The table lists the maximum shift of a host atom and outward shift of the neighbours of 8 point defects in crystals that contain zirconium, calculated with r2SCAN in the unnamed plane-wave code.

```
crystal     crystal structure                                             defect  max. shift of a host atom (Å)  mean outward shift of neighbours (Å)
ZrTiSe4                  Pmmn                       Ti vacancy, cell of 23 atoms                          0.741                                  0.25
BaSrZrTiO6              F-43m                       Sr vacancy, cell of 39 atoms                          0.126                                  0.13
ZrHfTi2N2                Cmmm                       Hf vacancy, cell of 23 atoms                          0.102                                  0.06
Zr3Ti4N7                 C2/m  Zr-on-Ti antisite (site 1 of 2), cell of 42 atoms                          0.062                                  0.05
ZrTi4N5                  R-3m                       Zr vacancy, cell of 39 atoms                          0.081                                  0.04
ZrHfC2                   R-3m                Zr-on-Hf antisite, cell of 28 atoms                          0.014                                  0.01
Zr2HfTiO8               I-42m                Hf-on-Zr antisite, cell of 48 atoms                          0.011                                 −0.01
Zr2TiTe6                    –         Ti-on-Zr antisite, sheet, cell of 27 atoms                          0.099                                 −0.10
```

The outward shift of the neighbours mostly rises with the maximum shift of a host atom: a larger maximum shift of a host atom tends to come with a larger outward shift of the neighbours. Compare the Ti-on-Zr antisite in Zr2TiTe6 and the Zr-on-Ti antisite in Zr3Ti4N7: the maximum shift of a host atom is 0.099 Å against 0.062 Å, so larger for the Ti-on-Zr antisite in Zr2TiTe6, but the outward shift of the neighbours of the Ti-on-Zr antisite in Zr2TiTe6, −0.10 Å, is smaller than the 0.05 Å of the Zr-on-Ti antisite in Zr3Ti4N7. The maximum shift of a host atom ranges from 0.011 Å for the Hf-on-Zr antisite in Zr2HfTiO8 to 0.741 Å for the Ti vacancy in ZrTiSe4.